For 16 crystals of space group P-6m2, the volume per atom, formation energy and density were calculated with PBE+D3(BJ) using GPAW, and the values are given below. Unlike the other columns, the mean atomic mass follows directly from the formula.

| crystal | volume per atom (Å³) | formation energy (eV/atom) | density (g/cm³) | mean atomic mass (u) |
|---|---|---|---|---|
| WMoO4 | 11.5 | -1.8957 | 8.307 | 57.3 |
| HfSeS | 22.8 | -1.3150 | 7.039 | 96.5 |
| NbMnS4 | 17.1 | -0.8644 | 4.472 | 46.0 |
| NbSe2 | 20.6 | -0.8643 | 6.726 | 83.6 |
| NbWTeS3 | 19.3 | -0.8324 | 7.189 | 83.4 |
| Nb2TeSe3 | 21.4 | -0.7553 | 7.115 | 91.7 |
| ReWS4 | 17.1 | -0.6726 | 8.060 | 83.0 |
| InS | 26.0 | -0.6093 | 4.699 | 73.4 |
| YSbTe4 | 31.7 | -0.4198 | 6.288 | 120.2 |
| VPBr | 17.5 | -0.2986 | 5.106 | 53.9 |
| GaHgS2 | 25.2 | -0.2686 | 5.518 | 83.6 |
| TaAlTe4 | 25.8 | -0.1868 | 7.713 | 119.7 |
| PTeBr | 23.6 | 0.3117 | 5.590 | 79.5 |
| AlB5P6 | 17.0 | 0.3593 | 2.170 | 22.2 |
| AlB5As6 | 19.1 | 0.6725 | 3.850 | 44.2 |
| BePbN2 | 14.3 | 1.2383 | 7.072 | 61.1 |

A tendency is seen for the volume per atom to rise with the mean atomic mass: a higher mean atomic mass mostly goes with a larger volume per atom. Against the trend, a higher mean atomic mass is found for Nb2TeSe3 than for InS (91.7 u and 73.4 u), whereas the volume per atom of Nb2TeSe3 is smaller: 21.4 Å³, compared with 26.0 Å³. BePbN2 and AlB5As6 also depart from the tendency. Although a higher mean atomic mass is obtained for BePbN2 (61.1 u, compared with 44.2 u for AlB5As6), its volume per atom of 14.3 Å³ is smaller than the 19.1 Å³ found for AlB5As6. The 3 crystals that contain tungsten have a mean volume per atom of 16.0 Å³. For the others, the mean is 21.7 Å³.